Below are 19 point defects in crystals that contain oxygen with their maximum atomic spin moment and maximum gap near the Fermi level, each calculated with vdW-DF using SIESTA. Before these calculations, a relaxation with PBEsol fixed the crystal structures.

```
crystal,crystal structure,defect,max. spin moment of an atom (μB),max. gap near the Fermi level (eV)
HfTiO4,Pmc2_1,"In-doped, cell of 24 atoms",0.3,3.294
ZrHf2SnO8,Pmmm,"Hf vacancy (site 2 of 2), cell of 23 atoms",0.7,1.845
ScInSi2O7,C2,14.3% N,0.8,1.964
HfSi3O8,C2/m,6.25% N,0.8,2.125
NiWO4,P2/c,"Fe-doped, cell of 24 atoms",3.7,0.459
Li2NbBiO6,R3,"Li-on-Nb antisite, cell of 40 atoms",0.7,0.882
BaSrZrTiO6,F-43m,"O interstitial, cell of 31 atoms",1.1,0.449
Ba2ScNbO6,Fm-3m,"Sr-doped, cell of 40 atoms",0.2,2.659
ZrSO,P2_13,12.5% N,0.4,2.290
ZrO2,I4_1/amd,"N-doped, cell of 30 atoms",0.8,2.329
Al2CoO4,spinel,"Mn-doped, cell of 28 atoms",4.5,1.056
Mg2CdO3,C2/m,5.56% P,0.5,1.052
MnO,R-3m,"Mn vacancy, cell of 27 atoms",4.4,0.803
Li4CrMoO8,Amm2,"Zn-doped, cell of 28 atoms",0.8,2.353
ZrHf3O8,Pmm2,6.25% N,0.6,2.927
HfTi3O8,P2,12.5% F,0.4,2.763
MgZnO2,I-42d,"25% Li, +0.75% biaxial strain in the (001) plane",0.2,2.861
MgZn3O4,I-42m,"Ni-doped, cell of 32 atoms",1.6,0.634
Ba2LaNbO6,C2/m,"Ti-doped, cell of 40 atoms",0.6,2.542
```

The table shows a tendency for the maximum atomic spin moment to be smaller when the maximum gap near the Fermi level is larger. Compared with Mg2CdO3 with 5.56% P, Zn-doped Li4CrMoO8 has a larger maximum gap near the Fermi level (2.353 eV against 1.052 eV) and still a maximum atomic spin moment that is larger (0.8 μB against 0.5 μB). The maximum gap near the Fermi level hardly differs between Mn-doped Al2CoO4 and Mg2CdO3 with 5.56% P, at 1.056 eV and 1.052 eV, while the maximum atomic spin moment differs clearly, at 4.5 μB and 0.5 μB.